## Table of band gap, bulk modulus and entropy at 298 K for crystals of three elements

Here we give the band gap, bulk modulus and entropy at 298 K of 14 crystals of three elements. The values come from PBEsol calculations in Quantum ESPRESSO 7.5.

```
crystal                    band gap (eV)  bulk modulus (GPa)  entropy at 298 K (J/(K·mol of atoms))
NaNbS2 (P6_3/mmc)                   0.59               82.97                                  24.14
Ti3AlN4 (Pm-3m)                     0.00              287.05                                  14.52
CsLiSe (P4/nmm)                     2.40               20.52                                  40.14
TiNbH4 (P4/mmm)                     0.00              170.28                                  10.19
CsCaF3 (cubic perovskite)           7.10               53.29                                  34.07
Li2AgPb (F-43m)                     0.00               47.92                                  36.75
LiAlSi (half-Heusler)               0.00               65.53                                  20.25
Y2HfB6 (R-3m)                       0.00              200.06                                  14.68
BaSb2O6 (P-31m)                     3.00               92.60                                  21.49
LiGa2Ir (Heusler)                   0.00              140.42                                  33.01
Na4ICl3 (Pm-3m)                     4.40               22.01                                  42.47
ZnGeN2 (R3m)                        0.00              164.10                                  17.88
ZrInAu2 (Heusler)                   0.00              143.48                                  47.55
Mg4SiGe (P4/mmm)                    0.00               54.45                                  27.69
```

The entropy at 298 K is highest for ZrInAu2 (47.55 J/(K·mol of atoms)) and lowest for TiNbH4 (10.19 J/(K·mol of atoms)). In most cases, a crystal with a higher bulk modulus has a lower entropy at 298 K. This is a tendency, not a law. Among the departures from this tendency is ZrInAu2. Its bulk modulus of 143.48 GPa exceeds the 54.45 GPa of Mg4SiGe, whereas its entropy at 298 K (47.55 J/(K·mol of atoms)) is higher than the 27.69 J/(K·mol of atoms) found for Mg4SiGe.